All 9 crystals of three elements in the table were run through UPET with PET-OMat-S to obtain their longitudinal speed of sound, Poisson's ratio and volume per atom.

```json
[
  {"crystal": "Ca2I3Br", "structure": "C2/m", "longitudinal speed of sound (km/s)": 2.6, "Poisson's ratio": 0.26, "volume per atom (Å³)": 40.7},
  {"crystal": "Mg2AsP7", "structure": "P1", "longitudinal speed of sound (km/s)": 5.8, "Poisson's ratio": 0.26, "volume per atom (Å³)": 20.4},
  {"crystal": "MnCoSb", "structure": "I-4m2", "longitudinal speed of sound (km/s)": 4.7, "Poisson's ratio": 0.34, "volume per atom (Å³)": 16.4},
  {"crystal": "Zr3Sn3N8", "structure": "R-3m", "longitudinal speed of sound (km/s)": 6.7, "Poisson's ratio": 0.29, "volume per atom (Å³)": 13.8},
  {"crystal": "Al6CoNi2", "structure": "P-31m", "longitudinal speed of sound (km/s)": 6.2, "Poisson's ratio": 0.33, "volume per atom (Å³)": 13.7},
  {"crystal": "Co6AgIr", "structure": "P-6m2", "longitudinal speed of sound (km/s)": 4.8, "Poisson's ratio": 0.32, "volume per atom (Å³)": 12.2},
  {"crystal": "CoNiP2", "structure": "Pmma", "longitudinal speed of sound (km/s)": 6.7, "Poisson's ratio": 0.32, "volume per atom (Å³)": 12.2},
  {"crystal": "VNi4Mo", "structure": "C2/m", "longitudinal speed of sound (km/s)": 6.1, "Poisson's ratio": 0.31, "volume per atom (Å³)": 11.9},
  {"crystal": "Co2NiRh", "structure": "Pmm2", "longitudinal speed of sound (km/s)": 5.4, "Poisson's ratio": 0.24, "volume per atom (Å³)": 11.8}
]
```

Of all entries, MnCoSb comes out with the highest Poisson's ratio (0.34) and Co2NiRh with the lowest Poisson's ratio (0.24). Across these crystals, Poisson's ratio and longitudinal speed of sound do not follow each other in any evident way.